### Calculated Poisson's ratio and minimum optical phonon frequency of crystals that contain magnesium

Using MACE-MPA-0 as implemented in MACE, the Poisson's ratio and minimum optical phonon frequency of 9 crystals that contain magnesium were calculated. The results are shown below.

```
crystal,structure,Poisson's ratio,min. optical phonon at Γ (cm⁻¹)
MgAgBO3,P6_3/mmc,0.369,-147.2
Mg3Zn4O7,R3m,0.338,48.4
Mg2Cd3HgTe6,Cm,0.335,24.0
Li4MgP2,R-3m,0.314,66.8
Mg2SiSnN4,Pc,0.282,126.9
MgGeO3,Cm,0.295,102.4
Mg3Cd5O8,Pm,0.366,52.6
Mg2MoSiO7,Cm,0.293,112.5
Mg3Zn4CdS8,Pm,0.332,42.5
```

Where the Poisson's ratio is higher, the minimum optical phonon frequency is mostly lower. For Mg3Cd5O8 (Poisson's ratio 0.366, minimum optical phonon frequency 52.6 cm⁻¹) and Mg2Cd3HgTe6 (Poisson's ratio 0.335, minimum optical phonon frequency 24.0 cm⁻¹), the tendency fails: the higher Poisson's ratio belongs to Mg3Cd5O8, yet its minimum optical phonon frequency is higher. The Poisson's ratio is highest for MgAgBO3 and lowest for Mg2SiSnN4, with values of 0.369 and 0.282. For the 3 crystals in the table that contain cadmium, the mean Poisson's ratio comes to 0.344. The remaining crystals have a mean of 0.315. MgAgBO3 and Mg3Cd5O8 differ little in Poisson's ratio (0.369 and 0.366) but clearly in minimum optical phonon frequency (−147.2 cm⁻¹ and 52.6 cm⁻¹).

Negative entries in the phonon table are used to denote imaginary frequencies. Where such a frequency appears, the structure is not stable as given.